Calculated band gaps (method WC, code FLEUR) are tabulated for 7 crystals that contain oxygen. All calculations start from structures previously relaxed with PBE. Mean atomic masses are taken from the chemical formula, not calculated.

```
crystal                   band gap (eV)  mean atomic mass (u)
Si2GeSnO8 (P2/m)                    2.1                 31.29
YAlO3 (R32)                         4.0                 32.78
KNbO3 (cubic perovskite)            1.5                 36.00
LiBiO3 (R-3)                        1.1                 52.78
ZrHfO4 (P2_1/m)                     4.2                 55.62
LaCrPO (P4/nmm)                     0.0                 59.47
Ba2YTaO6 (Fm-3m)                    3.4                 64.05
```

ZrHfO4 has the largest band gap in the table (4.2 eV), and LaCrPO has the smallest band gap (0.0 eV). In this set, knowing the band gap gives no useful indication of the mean atomic mass.

Band gaps calculated with WC are usually smaller than measured ones.